# A table of mean nearest-neighbour distance, band gap and electron affinity for films that contain phosphorus

The mean nearest-neighbour distance, band gap and electron affinity of 9 films that contain phosphorus were calculated with PBEsol in VASP, and the results are collected in the following table.

| crystal | crystal structure | film | mean nearest-neighbour distance (Å) | band gap (eV) | electron affinity (eV) |
|---|---|---|---|---|---|
| NaPF6(001) | Fm-3m | 7.8 Å | 1.70 | 7.2 | 2.32 |
| YZnPO(11-20) | R-3m | 7.7 Å | 2.25 | 1.4 | 2.83 |
| AlGa2P3(100) | Imm2 | 5.8 Å | 2.34 | 0.4 | 5.15 |
| AlGa2As2P(010) | Imm2 | 5.9 Å | 2.39 | 0.3 | 5.13 |
| Al3SbAsP(010) | Cm | 6.1 Å | 2.42 | 0.2 | 5.16 |
| Al2In3As3P2(11-20) | R3m | 4.1 Å | 2.43 | 1.7 | 3.72 |
| GaIn3As2P2(010) | Cm | 10.4 Å | 2.47 | 0.9 | 4.18 |
| In5SbAs2P2(100) | I-4m2 | 4.3 Å | 2.55 | 1.1 | 3.75 |
| Na4HgP2(11-20) | R-3m | 9.9 Å | 2.63 | 0.8 | 2.74 |

Broadly speaking, the crystals with a larger electron affinity are those with a smaller band gap, though the link is a tendency rather than a rule. A case that runs against it is Al2In3As3P2(11-20), whose electron affinity of 3.72 eV exceeds the 2.74 eV of Na4HgP2(11-20), while its band gap of 1.7 eV is larger than the value for Na4HgP2(11-20), 0.8 eV.